### Poisson's ratio and density of crystals that contain copper

For 7 crystals that contain copper, Poisson's ratio and density were calculated with PET-OMat-S using UPET. The results are listed below.

```
crystal     structure  Poisson's ratio  density (g/cm³)
ScGaCu2Se4        I-4             0.37              4.9
Al4Ni5Cu       P4/mmm             0.34              6.5
ScInCu       P6_3/mmc             0.29              6.5
Al5Cu2Ru3        P2/m             0.26              7.0
CoNi2Cu          C2/m             0.31              9.0
Cu7Ir          P4/mmm             0.35             10.8
Cu2AgPt          Pmm2             0.36             12.3
```

At the top of the density range is Cu2AgPt with 12.3 g/cm³. At the bottom is ScGaCu2Se4 with 4.9 g/cm³. The data show no consistent pattern between Poisson's ratio and density.